### Computed maximum zone-centre phonon frequency without LO shift, minimum direct gap and refractive index across crystals of three elements

We calculated the maximum zone-centre phonon frequency without LO shift, minimum direct gap and refractive index for 12 crystals of three elements using r2SCAN in the unnamed plane-wave code, and the results are gathered in the table.

| crystal | max. phonon at Γ, no LO shift (cm⁻¹) | minimum direct gap (eV) | long-wavelength refractive index |
|---|---|---|---|
| RbMgF3 (cubic perovskite) | 405.07 | 8.48 | 1.5 |
| LaLuF6 (P2/m) | 455.69 | 7.12 | 1.5 |
| RbKCl2 (P4/mmm) | 147.77 | 5.62 | 1.5 |
| K2TiF6 (P-3m1) | 604.87 | 5.48 | 1.5 |
| Mg2TiO4 (spinel) | 781.58 | 5.00 | 1.9 |
| TiSi2O6 (C2) | 1108.91 | 4.86 | 1.7 |
| Mg3ZnO4 (Pm-3m) | 532.19 | 4.29 | 1.9 |
| GaHO2 (Pmn2_1) | 2807.19 | 4.10 | 1.9 |
| LiHS (Ama2) | 2660.26 | 3.94 | 1.7 |
| LiTaO3 (cubic perovskite) | 608.40 | 3.65 | 2.2 |
| NaGaS2 (I-42d) | 374.78 | 3.28 | 2.1 |
| CrPb2O5 (C2/m) | 906.71 | 2.17 | 2.2 |

At 8.48 eV, RbMgF3 tops the table in minimum direct gap, while CrPb2O5 sits at the bottom with 2.17 eV. The refractive index mostly runs against the minimum direct gap. Crystals whose minimum direct gap is larger generally show a lower refractive index. The trend does not hold for Mg2TiO4 compared with LiHS. Although Mg2TiO4 has the larger minimum direct gap, 5.00 eV against 3.94 eV, its refractive index of 1.9 is higher than the 1.7 of LiHS. For the 3 entries that contain fluorine, the minimum direct gap averages 7.03 eV. For all other entries the average is 4.10 eV.